Calculated density and mean nearest-neighbour distance for crystals that contain oxygen

So what we're looking at is density and mean nearest-neighbour distance for 16 crystals that contain oxygen, all calculated with HSE06 in VASP 6.6.1.

| crystal | density (g/cm³) | mean nearest-neighbour distance (Å) |
|---|---|---|
| SnSiO4 (P4_122) | 2.66 | 1.7008 |
| Li8TiSnO8 (Amm2) | 3.17 | 1.9053 |
| Li2Ga2TeO3 (C2) | 3.96 | 1.9497 |
| SnSO (Imma) | 4.99 | 2.2404 |
| MgTaVO6 (Cm) | 5.55 | 1.8052 |
| ZnSiO3 (R3c) | 5.61 | 1.8174 |
| Sr2TiSnO6 (Fm-3m) | 5.77 | 2.1267 |
| VInO4 (P2/c) | 5.81 | 1.8216 |
| ZrO2 (Pca2_1) | 6.04 | 2.0656 |
| ZrSnO4 (I4_1md) | 6.09 | 2.0690 |
| Ti2SnPbO6 (I4mm) | 6.36 | 1.9540 |
| La2MgSiO6 (R-3) | 6.45 | 1.9533 |
| CdO (wurtzite) | 6.46 | 2.2014 |
| ZrSnO4 (P-4m2) | 6.68 | 2.0333 |
| Ga2CuAgO4 (P-6m2) | 6.73 | 1.9573 |
| Hf2SiGeO8 (P2/c) | 7.32 | 1.7475 |

- Knowing the mean nearest-neighbour distance of a crystal in this table doesn't really tell you much about its density.
- For density, the two ends are Hf2SiGeO8 at 7.32 g/cm³ and SnSiO4 at 2.66 g/cm³.
- If you look at Li2Ga2TeO3 and Ga2CuAgO4, the mean nearest-neighbour distance is close, 1.9497 Å versus 1.9573 Å, but the density is 3.96 g/cm³ versus 6.73 g/cm³, which is a clear difference.